The following 8 crystals of space group R-3m were calculated with PBEsol in VASP, and the table reports their basal-plane Drude plasma energy and product of resistivity and mean free path. The mean atomic mass given in the table is derived from the composition alone.

\begin{tabular}{lrrr}
\hline
crystal & basal-plane Drude plasma energy (eV) & resistivity × mean free path (×10⁻¹⁶ Ω m²) & mean atomic mass (u) \\
\hline
InPb & 8.42 & 9.1 & 161.0 \\
Hf2InC & 4.82 & 19.9 & 121.0 \\
Hf3N2 & 2.84 & 21.5 & 112.7 \\
FeNi2Rh & 6.62 & 6.7 & 69.0 \\
Nb2GaC & 4.90 & 11.8 & 66.9 \\
Al2Cu2Ag & 6.51 & 10.7 & 57.8 \\
Nb2AlC & 4.55 & 12.6 & 56.2 \\
AlNiCu2 & 6.05 & 8.3 & 53.2 \\
\hline
\end{tabular}

- Crystals with a larger product of resistivity and mean free path tend to have a lower basal-plane Drude plasma energy, although the trend is not without exceptions.
- The trend does not hold for InPb and FeNi2Rh. Although the product of resistivity and mean free path of InPb is larger (9.1 ×10⁻¹⁶ Ω m² compared with 6.7 ×10⁻¹⁶ Ω m²), its basal-plane Drude plasma energy of 8.42 eV is higher than the 6.62 eV of FeNi2Rh.
- The basal-plane Drude plasma energy is highest for InPb and lowest for Hf3N2, with values of 8.42 eV and 2.84 eV respectively.